# Calculated minimum optical phonon frequency, elastic constant C11 and elastic constant C12 for crystals of space group P4/nmm

Calculations with PET-MAD-S 1.6 in UPET 0.3.1 provide the minimum optical phonon frequency, elastic constant C11 and elastic constant C12 of 14 crystals of space group P4/nmm, which are given in the table below.

| crystal | min. optical phonon at Γ (cm⁻¹) | C11 (GPa) | C12 (GPa) |
|---|---|---|---|
| MgAgP | 42 | 135.77 | 46.2 |
| NbPdGe | 88 | 174.39 | 167.7 |
| InAgSe2 | 22 | 84.63 | 40.9 |
| BaGaGeF | 54 | 83.51 | 32.9 |
| LiBe2Ge2 | 73 | 118.76 | 53.0 |
| NaCdSi | 76 | 39.79 | 22.1 |
| TaPdGe | 88 | 167.33 | 155.7 |
| LaTeF | 63 | 109.98 | 57.6 |
| VPdGe | 88 | 194.10 | 157.5 |
| HfSiS | 103 | 247.88 | 89.9 |
| ZrWN | 59 | 293.33 | 195.6 |
| SrAgSeBr | 25 | 62.13 | 27.8 |
| HfPdGe | 57 | 95.15 | 73.7 |
| NbSiC | 70 | 314.49 | 169.8 |

Of the crystals listed, ZrWN has the highest elastic constant C12, 195.6 GPa, and NaCdSi the lowest, 22.1 GPa. A tendency can be seen in the table: a higher elastic constant C11 mostly comes with a higher elastic constant C12. An exception is MgAgP. Its elastic constant C11 of 135.77 GPa exceeds the 95.15 GPa of HfPdGe, but its elastic constant C12, 46.2 GPa, is lower than that of HfPdGe, 73.7 GPa. The 3 crystals that contain silver have a mean elastic constant C12 of 38.3 GPa, while the others have one of 106.9 GPa. The elastic constant C12 does not change in one direction along the series VPdGe 157.5 GPa, NbPdGe 167.7 GPa, TaPdGe 155.7 GPa, although only one element is replaced by the next one down its group.